### Computed elastic constant C12 and elastic constant C33 for crystals that contain zinc

For 12 crystals that contain zinc, the elastic constant C12 and elastic constant C33 were calculated with PBEsol in SIESTA 5.4.2 and are given below. Mean atomic masses are taken from the chemical formula, not calculated.

| crystal | structure | C12 (GPa) | mean atomic mass (u) | C33 (GPa) |
|---|---|---|---|---|
| ZnS | P6_3mc | 83 | 49 | 170.4 |
| Zn4CdS5 | R3m | 70 | 53 | 154.7 |
| ZnHgS2 | P3m1 | 53 | 83 | 122.0 |
| ZnCd3SeS3 | R3m | 56 | 72 | 107.1 |
| ZnO | wurtzite | 150 | 41 | 190.1 |
| Mg2ZnCdO4 | P4/mmm | 108 | 36 | 258.9 |
| ZnS | R3m | 76 | 49 | 162.4 |
| Zn3Ni2Cu | P4/mmm | 106 | 63 | 170.7 |
| ZnPbSeS | P3m1 | 29 | 96 | 57.5 |
| ZnHgSe2 | P3m1 | 49 | 106 | 93.1 |
| ZnCdSeS | P3m1 | 49 | 72 | 109.7 |
| ZnAlPb | P4mm | 28 | 100 | 87.7 |

Crystals with a higher elastic constant C12 tend to have a higher elastic constant C33 as well. ZnCd3SeS3 has a higher elastic constant C12 than ZnHgS2, 56 GPa against 53 GPa, but a lower elastic constant C33, 107.1 GPa against 122.0 GPa. This runs against the trend. A similar elastic constant C12 does not imply a similar elastic constant C33: Mg2ZnCdO4 has 108 GPa and 258.9 GPa, Zn3Ni2Cu has 106 GPa and 170.7 GPa.